Computed minimum direct gap, density and volume per atom of crystals of space group C2/m

For 9 crystals of space group C2/m, the table reports the minimum direct gap, density and volume per atom. These are calculated values: VASP was used with PBEsol throughout. The mean atomic mass needs no calculation. It is given by the formula of each crystal.

| crystal | minimum direct gap (eV) | density (g/cm³) | mean atomic mass (u) | volume per atom (Å³) |
|---|---|---|---|---|
| ZrHfMo4O16 | 2.87 | 4.21 | 41.34 | 16.30 |
| K3GaO3 | 2.76 | 3.16 | 33.57 | 17.65 |
| Zr2N2O | 1.99 | 6.29 | 45.29 | 11.96 |
| Sr2ZnTeO6 | 1.68 | 6.13 | 46.42 | 12.57 |
| Sc2GaIn2N5 | 1.54 | 6.67 | 45.93 | 11.44 |
| Ca2ZrPtO6 | 1.49 | 6.45 | 46.25 | 11.91 |
| Cs2PbSe3 | 0.91 | 4.89 | 118.32 | 40.17 |
| Ba4Cu2P3Cl3 | 0.30 | 4.25 | 72.97 | 28.54 |
| Ge3Te2Se | 0.16 | 6.29 | 92.01 | 24.27 |

There is a tendency, with some exceptions, for the volume per atom to be smaller in crystals where the density is higher. Compare Cs2PbSe3 with K3GaO3. Although Cs2PbSe3 has the higher density (4.89 g/cm³, against 3.16 g/cm³ for K3GaO3), its volume per atom of 40.17 Å³ is larger than the 17.65 Å³ of K3GaO3. Cs2PbSe3 is denser than K3GaO3 even though its volume per atom is larger. The reason is that its atoms are heavier on average, 118.32 u against 33.57 u. The 5 crystals that contain oxygen have a mean volume per atom of 14.08 Å³, and the others one of 26.11 Å³. ZrHfMo4O16 and Ba4Cu2P3Cl3 have nearly the same density (4.21 g/cm³ and 4.25 g/cm³), but clearly different values of the volume per atom: 16.30 Å³ and 28.54 Å³. The volume per atom ranges from 11.44 Å³ for Sc2GaIn2N5 to 40.17 Å³ for Cs2PbSe3.

Not every crystal here is known to be makeable. Calculations like these cannot settle that, and some of the crystals exist only on paper.